This table gives 9 crystals that contain aluminium with their mean nearest-neighbour distance and formation energy, calculated in SevenNet 0.13.0 with SevenNet-l3i5.

\begin{tabular}{lrr}
\hline
crystal & mean nearest-neighbour distance (Å) & formation energy (eV/atom) \\
\hline
CsAlSiO4 (P6\_3) & 1.87 & -2.78 \\
AlGaAu (half-Heusler) & 2.65 & -0.34 \\
AlGaIn2P4 (P-4m2) & 2.45 & -0.38 \\
Al2Cu5Ag (Amm2) & 2.60 & -0.14 \\
LuScAl2O6 (I-42m) & 1.94 & -3.17 \\
AlGa3Sb3N (P3m1) & 2.41 & 0.08 \\
LiAl2Cd2 (P4/nmm) & 2.78 & 0.03 \\
LuAlO3 (P6\_3/mmc) & 1.94 & -3.33 \\
Y6AlGaN8 (C2/m) & 2.34 & -1.34 \\
\hline
\end{tabular}

The highest formation energy belongs to AlGa3Sb3N (0.08 eV/atom), the lowest formation energy to LuAlO3 (-3.33 eV/atom). Mean nearest-neighbour distance tends to be larger where formation energy is higher.

Compare AlGa3Sb3N and AlGaAu. AlGa3Sb3N has a higher formation energy (0.08 eV/atom vs -0.34 eV/atom), but its mean nearest-neighbour distance is smaller: 2.41 Å vs 2.65 Å. Crystals that contain oxygen (3 of them) average -3.09 eV/atom in formation energy. The others average -0.35 eV/atom.